In the table that follows, 13 crystals of space group R-3m are listed together with their Fermi velocity, density of states near the Fermi level and mean nearest-neighbour distance, as calculated with vdW-DF-cx in SIESTA.

| crystal | mean Fermi velocity (×10⁵ m/s) | DOS within 0.2 eV of the Fermi level (states/eV per atom) | mean nearest-neighbour distance (Å) |
|---|---|---|---|
| Ca2O | 2.324 | 0.410 | 2.44 |
| LiCu | 9.093 | 0.324 | 2.58 |
| ZnPd | 8.112 | 0.374 | 2.61 |
| AuPd | 5.316 | 0.609 | 2.82 |
| GaInTe2 | 8.520 | 0.441 | 3.02 |
| TaS2 | 5.263 | 0.490 | 2.47 |
| PdIrO2 | 3.008 | 0.309 | 2.02 |
| LiAg | 10.346 | 0.322 | 2.77 |
| CoPdO2 | 4.347 | 0.201 | 1.92 |
| Cu | 10.575 | 0.290 | 2.52 |
| AlNiCu2 | 4.376 | 0.611 | 2.52 |
| RuMo | 5.554 | 1.032 | 2.74 |
| PdRhO2 | 4.841 | 0.182 | 2.00 |

Crystals with a higher Fermi velocity tend to have a larger mean nearest-neighbour distance as well. An exception is provided by Cu and AuPd. The Fermi velocity is higher for Cu, at 10.575 ×10⁵ m/s compared with 5.316 ×10⁵ m/s, yet the mean nearest-neighbour distance of Cu is smaller, at 2.52 Å compared with 2.82 Å.